**Maximum shift of a host atom, outward shift of the neighbours and gap between filled and empty levels of point defects in crystals that contain cadmium**

SIESTA 5.4.2 calculations with PBE give the maximum shift of a host atom, outward shift of the neighbours and gap between filled and empty levels of the 6 point defects in crystals that contain cadmium listed here.

```
crystal    crystal structure                                               defect  max. shift of a host atom (Å)  mean outward shift of neighbours (Å)  gap between filled and empty levels (eV)
Zn2CdO3                 P3m1           Zn vacancy (site 2 of 2), cell of 23 atoms                           0.25                                  0.20                                      0.00
CdF2                       –                   F vacancy, sheet, cell of 35 atoms                           0.20                                  0.14                                      0.00
CdZnS2                  P3m1  S vacancy (next to 1 Cd and 3 Zn), cell of 35 atoms                           0.94                                 -0.07                                      1.60
Cd4SeS3                P-43m                   S-on-Se antisite, cell of 32 atoms                           0.09                                 -0.09                                      1.00
Cd8Te3Se5                 Cm           Se vacancy (site 3 of 5), cell of 31 atoms                           0.94                                 -0.26                                      0.55
CdS              zinc blende                          S vacancy, cell of 31 atoms                           0.55                                 -0.29                                      1.72
```

Gap between filled and empty levels and outward shift of the neighbours tend to move in opposite directions across the table. An exception is the S vacancy in CdZnS2: its gap between filled and empty levels is larger than that of the Se vacancy in Cd8Te3Se5 (1.60 eV against 0.55 eV), yet its outward shift of the neighbours is larger (-0.07 Å against -0.26 Å).